# Computed mean nearest-neighbour distance, ionisation energy and minimum direct gap of films that contain selenium

We compute the mean nearest-neighbour distance, ionisation energy and minimum direct gap of 9 films that contain selenium with LDA, using VASP, and collect the results in the table.

| crystal | crystal structure | film | mean nearest-neighbour distance (Å) | ionisation energy (eV) | minimum direct gap (eV) |
|---|---|---|---|---|---|
| Pb5SeS4(110) | I4/mmm | 8.8 Å | 2.86 | 4.55 | 0.684 |
| Sb4Te3Se3(010) | Cm | 4.1 Å | 2.63 | 5.00 | 1.239 |
| CdHgTeSe(11-20) | P3m1 | 6.6 Å | 2.62 | 5.66 | 1.245 |
| SnSeS(110) | I4_1md | 5.3 Å | 2.51 | 5.50 | 1.098 |
| Mg4Se3S(11-20) | R3m | 6.2 Å | 2.45 | 6.14 | 2.635 |
| Zn4CdSe5(100) | I-4m2 | 6.0 Å | 2.40 | 5.69 | 1.599 |
| ZnSe(110) | zinc blende | 5.9 Å | 2.37 | 5.82 | 1.903 |
| Bi2SeO2(101) | I4/mmm | 11.0 Å | 2.34 | 4.80 | 1.411 |
| BeSe(110) | zinc blende | 9.0 Å | 2.17 | 6.12 | 2.804 |

Of all entries, BeSe(110) has the largest minimum direct gap, at 2.804 eV, and Pb5SeS4(110) has the smallest, at 0.684 eV. A larger minimum direct gap tends to go with a higher ionisation energy in this set. An exception is Bi2SeO2(101), whose minimum direct gap of 1.411 eV is larger than that of SnSeS(110) (1.098 eV), while its ionisation energy, 4.80 eV, is lower than that of SnSeS(110), 5.50 eV.